Worked example on crystals that contain boron: densities of states near the Fermi level

The values in the table were not taken from experiment but calculated with PBE in GPAW 26.7.0: they gave the densities of states near the Fermi level of 10 crystals that contain boron. We took the crystal structures as previously relaxed with PBEsol. The mean atomic mass in the table was not a result of the calculations but followed directly from the formula. It should be kept in mind that calculations like these do not show whether all of these crystals can be made. Some exist only on paper.

| crystal | structure | DOS within 0.2 eV of the Fermi level (states/eV per atom) | mean atomic mass (u) |
|---|---|---|---|
| B4PN3 | P3m1 | 0.08 | 14.53 |
| CaTaB4C4 | P4/m | 0.15 | 31.23 |
| B3SbP4 | P-4m2 | 0.19 | 34.76 |
| GaBSbN | P3m1 | 0.13 | 54.08 |
| GaBSbN | R3m | 0.13 | 54.08 |
| Ti2InB | P6_3/mmc | 0.61 | 55.34 |
| HfTiB2 | Pmc2_1 | 0.50 | 61.99 |
| ZrHfB2 | Pmc2_1 | 0.54 | 72.83 |
| Mo3B | Cmcm | 0.67 | 74.67 |
| Ta3B4 | Immm | 0.26 | 83.73 |

As a rule, though not without exceptions, the crystals with the higher density of states near the Fermi level were also those with the higher mean atomic mass. This did not hold for Ti2InB and Ta3B4. Although the density of states near the Fermi level was higher for Ti2InB (0.61 states/eV per atom) than for Ta3B4 (0.26 states/eV per atom), the mean atomic mass of Ti2InB (55.34 u) was lower than that of Ta3B4 (83.73 u). The highest density of states near the Fermi level in the table belonged to Mo3B, at 0.67 states/eV per atom, while B4PN3 had the lowest density of states near the Fermi level, at 0.08 states/eV per atom.